### Table of computed density and volume per atom for crystals that contain nickel

Below we give the density and volume per atom for 21 crystals that contain nickel, as calculated with r2SCAN in VASP 6.6.1. The mean atomic mass does not come from the calculations but follows directly from the formula.

| crystal | density (g/cm³) | mean atomic mass (u) | volume per atom (Å³) |
|---|---|---|---|
| CoNi3Si8 (Pm-3m) | 5.0 | 38.31 | 12.758 |
| CoNiPdSi6 (P3m1) | 5.3 | 43.62 | 13.662 |
| Ni3IrSi8 (R-3m) | 6.0 | 49.41 | 13.596 |
| NiCuSe2 (P3m1) | 6.3 | 70.05 | 18.328 |
| Al6Ni5Rh (P4/mmm) | 6.4 | 46.52 | 11.995 |
| La2TiNiO6 (Fm-3m) | 6.7 | 48.04 | 11.890 |
| CoNi6PtSi8 (Pm) | 7.0 | 51.93 | 12.252 |
| LaGa2Ni (Cmmm) | 7.1 | 84.26 | 19.705 |
| NiB (Pnma) | 7.3 | 34.75 | 7.923 |
| CoNi2B3 (C2/m) | 7.4 | 34.79 | 7.804 |
| YNi2 (cubic Laves) | 7.6 | 68.76 | 15.073 |
| CoNiRu2Si4 (Cmmm) | 7.7 | 54.01 | 11.698 |
| NiCu2Sn (P-6m2) | 8.0 | 76.12 | 15.718 |
| ZrNi2 (cubic Laves) | 8.4 | 69.54 | 13.776 |
| LaNi2 (cubic Laves) | 8.7 | 85.43 | 16.259 |
| Ni2Ge (Pnma) | 9.1 | 63.34 | 11.568 |
| MnNi6Sn (P4/mmm) | 9.2 | 65.73 | 11.903 |
| CoNi3SiPb3 (Pm) | 10.8 | 110.59 | 17.028 |
| FeNi2Ir3Si3 (P3m1) | 11.2 | 92.68 | 13.774 |
| HfNiIrSi2 (Cccm) | 11.2 | 97.11 | 14.354 |
| Ni3Au3Sn2 (R-3m) | 12.8 | 125.55 | 16.264 |

The mean atomic mass and the volume per atom follow a common trend: where the mean atomic mass is higher, the volume per atom is usually larger too. Ni2Ge and CoNi3Si8 illustrate a departure: the mean atomic mass is 63.34 u for Ni2Ge and 38.31 u for CoNi3Si8, but the volume per atom of Ni2Ge (11.568 Å³) is smaller than that of CoNi3Si8 (12.758 Å³). CoNiRu2Si4 and CoNiPdSi6 form another exception. CoNiRu2Si4 has the higher mean atomic mass (54.01 u versus 43.62 u), yet its volume per atom is smaller (11.698 Å³ versus 13.662 Å³). The volume per atom ranges from 7.804 Å³ for CoNi2B3 to 19.705 Å³ for LaGa2Ni. Averaged over the 3 crystals that contain lanthanum, the volume per atom is 15.951 Å³. The other crystals give a mean of 13.304 Å³.